Table of minimum direct gaps for crystals that contain calcium

The following minimum direct gaps of 15 crystals that contain calcium were calculated with GPAW at the r2SCAN level. The crystal structures were relaxed beforehand with PBE. Unlike the other columns, the mean atomic mass follows directly from the formula.

| crystal | structure | mean atomic mass (u) | minimum direct gap (eV) |
|---|---|---|---|
| BaCaHf2O6 | P4/mmm | 63 | 4.5 |
| BaCaYTaO6 | F-43m | 54 | 3.9 |
| CaHfO3 | cubic perovskite | 53 | 4.6 |
| CaHfMoO6 | F-43m | 46 | 1.7 |
| BaCaZr2O6 | P4/mmm | 46 | 4.1 |
| Ca3GeS | Pm-3m | 45 | 0.4 |
| CaTi2PbO6 | P4/mmm | 44 | 2.4 |
| Ca2VBiO6 | I4/m | 44 | 0.8 |
| Ca2ZrSnO6 | P4/mmm | 39 | 3.6 |
| CaTi2SnO6 | P4/mmm | 35 | 2.0 |
| CaSc2SnO6 | R3 | 34 | 4.1 |
| SrCaTi2O6 | P4mm | 32 | 2.9 |
| CaLiInF6 | P-31c | 31 | 6.3 |
| CaTiO3 | cubic perovskite | 27 | 2.8 |
| CaLiGaF6 | P-31c | 26 | 7.2 |

The minimum direct gaps span 0.4 eV (Ca3GeS) to 7.2 eV (CaLiGaF6). No clear link between minimum direct gap and mean atomic mass appears among these crystals.